## Computed energy of the first bright exciton, onset of strong absorption and exciton binding energy for crystals that contain oxygen

Using VASP at the HSE06+BSE level, the energy of the first bright exciton, onset of strong absorption and exciton binding energy were worked out for 8 crystals that contain oxygen, as the table shows. Before these calculations, the crystal structures had been relaxed with HSE06. Unlike the other columns, the mean atomic mass required no calculation beyond the formula.

| crystal | structure | first bright exciton (eV) | onset of absorption above 10 per μm (eV) | binding energy of the lowest direct exciton (eV) | mean atomic mass (u) |
|---|---|---|---|---|---|
| Mg5CdO6 | P-6m2 | 2.6 | 2.515 | 0.689 | 27 |
| AlCuO2 | P6_3/mmc | 3.6 | 3.358 | 0.607 | 31 |
| BaTiO3 | P4mm | 3.4 | 3.293 | 0.414 | 47 |
| VCuO3 | R-3 | 1.6 | 1.533 | 0.153 | 32 |
| NaO | P4_2/mnm | 3.0 | 2.939 | 3.434 | 19 |
| Mg5ZnO6 | P-6m2 | 3.8 | 3.650 | 0.812 | 24 |
| NaNbO3 | P4mm | 3.5 | 3.358 | 0.534 | 33 |
| LiNbO3 | P4mm | 3.6 | 3.474 | 0.603 | 30 |

At one end of the range was Mg5ZnO6, with an onset of strong absorption of 3.650 eV. At the other was VCuO3, with 1.533 eV. Broadly, the crystals with the higher energies of the first bright exciton were also those with the higher onsets of strong absorption.